# Table of density of states near the Fermi level, mean nearest-neighbour distance and formation energy: crystals of space group P4/mmm

Calculated with LAK in VASP 6.6.1, the density of states near the Fermi level, mean nearest-neighbour distance and formation energy of 10 crystals of space group P4/mmm are listed here.

| crystal | DOS within 0.2 eV of the Fermi level (states/eV per atom) | mean nearest-neighbour distance (Å) | formation energy (eV/atom) |
|---|---|---|---|
| HfWO4 | 0.747 | 2.1539 | -2.70 |
| Ti2Pb2O5 | 0.268 | 2.1556 | -2.36 |
| HfTiN2 | 0.409 | 2.2137 | -1.80 |
| TiTaC2 | 0.279 | 2.2126 | -0.89 |
| BaPd2P2 | 0.189 | 2.6326 | -0.85 |
| Al5Mo3 | 0.570 | 2.7110 | -0.18 |
| WMo3 | 0.477 | 2.7652 | 0.00 |
| InAu6Sn | 0.333 | 3.0518 | 0.00 |
| Re3W | 0.789 | 2.7120 | 0.11 |
| InBiN2 | 0.157 | 2.4826 | 0.59 |

Where the mean nearest-neighbour distance is larger, the formation energy is mostly higher too. An exception is WMo3. Its mean nearest-neighbour distance, 2.7652 Å, is larger than that of InBiN2, 2.4826 Å, but its formation energy, 0.00 eV/atom, is lower than the 0.59 eV/atom of InBiN2. The highest formation energy is that of InBiN2, at 0.59 eV/atom, and the lowest is that of HfWO4, at -2.70 eV/atom.